The table lists the maximum zone-centre phonon frequency without LO shift and lattice parameter a of 17 crystals of space group Fm-3m that contain fluorine, calculated with PBEsol in Quantum ESPRESSO 7.5.

| crystal | max. phonon at Γ, no LO shift (cm⁻¹) | a (Å) |
|---|---|---|
| Cs2NaYF6 | 469.08 | 9.01 |
| Cs2NaInF6 | 470.53 | 8.87 |
| NaTl2RhF6 | 536.63 | 8.47 |
| Na3InF6 | 541.69 | 8.46 |
| Rb2NaRhF6 | 541.75 | 8.48 |
| Na2ScAuF6 | 553.95 | 8.75 |
| Na2LiScF6 | 560.64 | 7.90 |
| K2NaRhF6 | 564.66 | 8.36 |
| Rb2GeF6 | 575.70 | 8.53 |
| Rb2PtF6 | 578.14 | 8.59 |
| K2PdF6 | 599.64 | 8.24 |
| NaSbF6 | 628.39 | 8.43 |
| LiSbF6 | 633.90 | 7.87 |
| Rb2NiF6 | 634.92 | 8.41 |
| NaAsF6 | 676.25 | 8.16 |
| K2SiF6 | 723.13 | 8.07 |
| NaPF6 | 810.44 | 7.87 |

- Where the lattice parameter a is larger, the maximum zone-centre phonon frequency without LO shift is mostly lower.
- Although NaSbF6 has a larger lattice parameter a than Na2LiScF6 (8.43 Å and 7.90 Å), its maximum zone-centre phonon frequency without LO shift of 628.39 cm⁻¹ is higher than the 560.64 cm⁻¹ of Na2LiScF6.
- Although their lattice parameter a is almost equal, 7.90 Å for Na2LiScF6 and 7.87 Å for NaPF6, the two differ clearly in maximum zone-centre phonon frequency without LO shift: 560.64 cm⁻¹ against 810.44 cm⁻¹.
- In the series NaPF6 810.44 cm⁻¹, NaAsF6 676.25 cm⁻¹, NaSbF6 628.39 cm⁻¹, in which one element is replaced by the next member of its group, the maximum zone-centre phonon frequency without LO shift falls at each step.